The table that follows reports the basal-plane product of resistivity and mean free path and basal-plane Drude plasma energy of 10 crystals of two elements, each calculated with r2SCAN+rVV10 in the unnamed code.

\begin{tabular}{lrr}
\hline
crystal & basal-plane product of resistivity and mean free path (×10⁻¹⁶ Ω m²) & basal-plane Drude plasma energy (eV) \\
\hline
AuSn2 (R-3m) & 10.087 & 7.913 \\
CuSn2 (fluorite) & 8.032 & 9.134 \\
CoW (P4/mmm) & 7.131 & 7.121 \\
RhW (P4/mmm) & 7.422 & 7.500 \\
AgSn2 (R-3m) & 8.745 & 8.476 \\
CuW (P4/mmm) & 6.719 & 7.512 \\
InNi3 (I4/mmm) & 11.289 & 3.922 \\
InAg3 (I4/mmm) & 9.012 & 8.789 \\
IrW (P4/mmm) & 7.524 & 7.709 \\
AgPd (P4/nmm) & 8.514 & 6.554 \\
\hline
\end{tabular}

The data give no clear sign that the basal-plane product of resistivity and mean free path depends on the basal-plane Drude plasma energy in this set. Going down the group in the series CoW 7.131 ×10⁻¹⁶ Ω m², RhW 7.422 ×10⁻¹⁶ Ω m², IrW 7.524 ×10⁻¹⁶ Ω m², each replacement raises the basal-plane product of resistivity and mean free path. Of the entries, 4 crystals contain tungsten, and their mean basal-plane product of resistivity and mean free path is 7.199 ×10⁻¹⁶ Ω m², whereas the remaining crystals average 9.280 ×10⁻¹⁶ Ω m². The values of the basal-plane product of resistivity and mean free path span from 6.719 ×10⁻¹⁶ Ω m², found for CuW, to 11.289 ×10⁻¹⁶ Ω m², found for InNi3.